# Survey of crystals with the hcp structure with respect to lattice parameter c, c-axis thermal expansion coefficient at 300 K and volume per atom

Calculations with PET-OMAD-S in UPET 0.3.1 were carried out for 12 crystals with the hcp structure. The table gives the resulting lattice parameter c, c-axis thermal expansion coefficient at 300 K and volume per atom.

| crystal | c (Å) | c-axis thermal expansion coefficient at 300 K (×10⁻⁶/K) | volume per atom (Å³) |
|---|---|---|---|
| Sr | 6.854 | 20.9 | 52.1 |
| Na | 6.063 | 49.7 | 36.4 |
| Pb | 5.739 | 32.6 | 30.0 |
| Lu | 5.447 | 13.1 | 27.0 |
| Mg | 5.152 | 25.8 | 22.4 |
| Ag | 4.720 | -47.1 | 16.6 |
| Re | 4.442 | 11.8 | 14.6 |
| Ir | 4.417 | 7.2 | 14.0 |
| Tc | 4.361 | 7.0 | 14.0 |
| Os | 4.306 | 5.9 | 13.9 |
| Ru | 4.244 | 9.4 | 13.3 |
| Be | 3.551 | 10.6 | 7.8 |

A larger lattice parameter c mostly goes together with a larger volume per atom in this table. Of the crystals in the table, Sr has the largest lattice parameter c at 6.854 Å, and Be the smallest at 3.551 Å.